Table of maximum zone-centre phonon frequency without LO shift, band gap, density and lattice parameter a for crystals of space group P3m1

The maximum zone-centre phonon frequency without LO shift, band gap, density and lattice parameter a of 7 crystals of space group P3m1 were obtained from PW91 calculations run in VASP 6.6.1, and the results are tabulated here.

| crystal | max. phonon at Γ, no LO shift (cm⁻¹) | band gap (eV) | density (g/cm³) | a (Å) |
|---|---|---|---|---|
| Cd2AsCl | 198 | 0.00 | 4.5 | 4.504 |
| MgCdTeS | 333 | 0.64 | 4.1 | 4.393 |
| LiInTe2 | 335 | 0.00 | 4.6 | 4.578 |
| AlGaSbAs | 343 | 0.00 | 4.5 | 4.231 |
| Si2GeSn | 368 | 0.00 | 4.1 | 4.123 |
| Si3Ge | 479 | 0.43 | 3.1 | 3.901 |
| LaScO3 | 568 | 3.47 | 5.4 | 3.709 |

Where the lattice parameter a was larger, the maximum zone-centre phonon frequency without LO shift was usually lower. One counterexample was LiInTe2, whose lattice parameter a of 4.578 Å was larger than that of Cd2AsCl, at 4.504 Å. Its maximum zone-centre phonon frequency without LO shift, 335 cm⁻¹, was nevertheless higher than the 198 cm⁻¹ found for Cd2AsCl. The maximum zone-centre phonon frequency without LO shift ranged from 198 cm⁻¹ for Cd2AsCl to 568 cm⁻¹ for LaScO3.